## Calculated maximum shift of a host atom, defect formation energy and outward shift of the neighbours for point defects in crystals that contain cobalt

This page collects calculated values of maximum shift of a host atom, defect formation energy and outward shift of the neighbours for 11 point defects in crystals that contain cobalt. All calculations were carried out in MACE 0.3.16 with MACE-MPA-0.

```
crystal     crystal structure                                                defect  max. shift of a host atom (Å)  defect formation energy (eV)  mean outward shift of neighbours (Å)
Al5Co2               P6_3/mmc     Al-on-Co antisite (6-fold site), cell of 28 atoms                            0.1                          3.96                                 0.124
CoNiPtSi3                 R3m                   Pt-on-Ni antisite, cell of 24 atoms                            0.2                         −0.25                                 0.113
LuYCo4                  F-43m                          Co vacancy, cell of 23 atoms                            0.1                          1.70                                 0.066
Co2PdPtSi4                 Pm                   Si-on-Pd antisite, cell of 32 atoms                            0.2                          1.89                                −0.005
FeCo2Si               Heusler                   Fe-on-Co antisite, cell of 32 atoms                            0.0                         −0.04                                −0.011
LaCoSi                 P4/nmm                   Co-on-Si antisite, cell of 24 atoms                            0.1                          2.47                                −0.012
FeCo4                  I4/mmm  Co vacancy (next to 8 Co and 4 Fe), cell of 24 atoms                            0.1                          1.72                                −0.026
Co3NiSi8                 Cmmm            Co vacancy (site 2 of 2), cell of 23 atoms                            0.1                          2.86                                −0.040
AlCo                CsCl type                          Co vacancy, cell of 31 atoms                            0.0                          0.05                                −0.049
Al2CoNi                  Imm2            Co vacancy (site 3 of 3), cell of 23 atoms                            0.1                          0.98                                −0.050
NbAlCo2                P4/mmm                   Co-on-Nb antisite, cell of 32 atoms                            0.2                          0.61                                −0.076
```

In this set of crystals, the defect formation energy shows no clear dependence on the outward shift of the neighbours. Among the crystals listed, the Al-on-Co antisite in Al5Co2 has the highest defect formation energy, at 3.96 eV, while the Pt-on-Ni antisite in CoNiPtSi3 has the lowest, at −0.25 eV. Each defect is neutral, and its energy is stated for atoms exchanged with the pure elements.